Computed maximum atomic spin moment and volume per atom for crystals that contain nickel

Below are 9 crystals that contain nickel with their maximum atomic spin moment and volume per atom. The values come from calculations with PBE+U, run in VASP. The mean atomic mass is fixed by the formula. It is not an output of the calculations.

| crystal | structure | max. spin moment of an atom (μB) | mean atomic mass (u) | volume per atom (Å³) |
|---|---|---|---|---|
| Sr2Tl2NiO6 | I4/mmm | 1.6 | 67.15 | 15.2 |
| CsNiF4 | P4/n | 1.2 | 44.60 | 16.4 |
| Na4Ni2O5 | Fddd | 1.1 | 26.30 | 11.9 |
| TlFeNiO4 | Pnma | 4.3 | 54.70 | 11.8 |
| Eu2GaNi2 | Pbam | 6.7 | 98.21 | 22.0 |
| Eu4Ga12Ni | Im-3m | 6.7 | 88.42 | 20.5 |
| LiTi2Ni6O13 | R-3 | 1.5 | 30.13 | 10.8 |
| SrCaNiF6 | Aea2 | 1.8 | 33.38 | 14.3 |
| Gd3Ni6Si2 | Im-3m | 6.9 | 80.01 | 15.6 |

Eu2GaNi2 has the largest volume per atom in the table, 22.0 Å³. LiTi2Ni6O13 has the smallest volume per atom, 10.8 Å³. Crystals with a larger volume per atom mostly have a higher mean atomic mass too. Not every pair fits. For CsNiF4 the volume per atom is 16.4 Å³, for Sr2Tl2NiO6 it is 15.2 Å³, so CsNiF4 has the larger volume per atom. Its mean atomic mass, 44.60 u, is still lower than that of Sr2Tl2NiO6, 67.15 u. The table can be split by whether the crystals contain oxygen. The 4 that do have a mean volume per atom of 12.4 Å³. The others have a mean of 17.8 Å³.